Listed here are 6 crystals of space group P3m1 with their densities of states near the Fermi level, calculated at the LDA level using CP2K. The structures used here had previously been relaxed with PBE. The mean atomic mass in the table is not a result of the calculations but follows from the chemical formula.

| crystal | DOS within 0.2 eV of the Fermi level (states/eV per atom) | mean atomic mass (u) |
|---|---|---|
| B4AsPN2 | 0.06 | 22.14 |
| VSiC2 | 0.45 | 25.76 |
| Al2Ga2PN3 | 0.06 | 33.30 |
| SiSn | 0.16 | 73.40 |
| InNiCu | 0.50 | 79.02 |
| Ge2Sn2Pb3C3 | 0.46 | 104.03 |

Where one crystal has a higher mean atomic mass than another, its density of states near the Fermi level is in most cases higher too. Al2Ga2PN3 does not fit this tendency: its mean atomic mass is higher than that of VSiC2 (33.30 u against 25.76 u), yet its density of states near the Fermi level is lower (0.06 states/eV per atom against 0.45 states/eV per atom).